We run VASP 6.6.1 with PBEsol+D3(BJ) on 9 crystals of three elements and report their calculated minimum direct gap and minimum optical phonon frequency in the table.

| crystal | minimum direct gap (eV) | min. optical phonon at Γ (cm⁻¹) |
|---|---|---|
| In2SeS (R3m) | 0.49 | 43.4 |
| AlGa2As3 (P3m1) | 0.91 | 55.4 |
| Al4As3P (Amm2) | 1.24 | 67.3 |
| Al4SbAs3 (P-43m) | 0.61 | 73.5 |
| MgGeP2 (I-42d) | 1.22 | 92.2 |
| NaAlH4 (I4_1/a) | 4.40 | 129.8 |
| ZnBeS2 (P-4m2) | 3.02 | 140.9 |
| GaBP2 (P-4m2) | 0.57 | 159.8 |
| AlBP2 (P-4m2) | 0.54 | 173.5 |

We find no clear link between the minimum optical phonon frequency and the minimum direct gap in this set. The table places NaAlH4 at the top in minimum direct gap, with 4.40 eV, and In2SeS at the bottom, with 0.49 eV.